Calculated values of volume per atom and Young's modulus for a set of crystals that contain phosphorus

This table collects 7 crystals that contain phosphorus. Their volume per atom and Young's modulus were calculated with UPET 0.3.1 at the PET-OMat-S level.

```json
[
  {"crystal": "MgVPBr (P4/mmm)", "volume per atom (Å³)": 19.21, "Young's modulus (GPa)": 90},
  {"crystal": "WMoP2O10 (P4mm)", "volume per atom (Å³)": 12.09, "Young's modulus (GPa)": 175},
  {"crystal": "Al2In2AsP3 (Pmm2)", "volume per atom (Å³)": 24.11, "Young's modulus (GPa)": 92},
  {"crystal": "Mg4Cd2P2ICl5 (I4/mmm)", "volume per atom (Å³)": 22.98, "Young's modulus (GPa)": 69},
  {"crystal": "GaBP2 (I2_12_12_1)", "volume per atom (Å³)": 15.75, "Young's modulus (GPa)": 191},
  {"crystal": "Al5GaAs3P3 (Pmm2)", "volume per atom (Å³)": 22.17, "Young's modulus (GPa)": 107},
  {"crystal": "In4SbAsP2 (C2)", "volume per atom (Å³)": 29.60, "Young's modulus (GPa)": 63}
]
```

Of all entries, In4SbAsP2 has the lowest Young's modulus and GaBP2 the highest, at 63 GPa and 191 GPa respectively. On the whole, Young's modulus and volume per atom move in opposite directions here: a higher Young's modulus usually comes with a smaller volume per atom.

An example that goes the other way: the Young's modulus of Al2In2AsP3 (92 GPa) is higher than that of MgVPBr (90 GPa), and still Al2In2AsP3 has a larger volume per atom, 24.11 Å³ compared with 19.21 Å³. The mean Young's modulus is 87 GPa for the 3 crystals that contain arsenic and 131 GPa for all the others.

Keep in mind that these results say nothing about whether each crystal can be made. Some are known only from calculations.